### Maximum shift of a host atom and defect formation energy of point defects in crystals that contain strontium: calculated values

For 12 point defects in crystals that contain strontium, I calculated the maximum shift of a host atom and defect formation energy with PBEsol in VASP 6.6.1. The results are in the table below.

```
crystal,crystal structure,defect,max. shift of a host atom (Å),defect formation energy (eV)
SrTiO3,cubic perovskite,"Ti vacancy, cell of 39 atoms",0.122,15.09
SrHfN2,R-3m,"Sr interstitial, cell of 29 atoms",0.519,8.11
SrPd3O4,Pm-3n,"Sr vacancy, cell of 31 atoms",0.055,6.83
SrLiTiH6,F-43m,"Ti vacancy, cell of 35 atoms",0.523,4.50
SrAl2Si2,P-3m1,"Sr vacancy, cell of 29 atoms",0.047,3.58
SrCuP,P6_3/mmc,"Sr vacancy, cell of 23 atoms",0.069,3.47
Sr2ZrTiO6,I4/m,"Ti-on-Sr antisite, cell of 30 atoms",0.802,3.14
SrCaSi,Pnma,"Ca interstitial, cell of 25 atoms",0.612,2.50
SrF2,fluorite,"H interstitial, cell of 25 atoms",0.016,2.36
SrHfSb2Te2,Pmm2,"Sr-on-Te antisite (9-fold site), −0.75% biaxial strain in the (100) plane, cell of 24 atoms",0.381,1.64
SrCaPBr,P4/mmm,"Br interstitial, cell of 33 atoms",2.865,-0.76
Ba3Sr,P6_3/mmc,"N interstitial, cell of 25 atoms",0.432,-1.16
```

The defect formation energy ranges from -1.16 eV for the N interstitial in Ba3Sr to 15.09 eV for the Ti vacancy in SrTiO3. The defect formation energy does not follow the maximum shift of a host atom in any clear way here. Of the crystals in the table, 3 contain oxygen. Their mean defect formation energy is 8.35 eV, while that of the others is 2.69 eV.

For clarity, the defects carry no charge, and the energies assume that atoms are exchanged with the pure elements.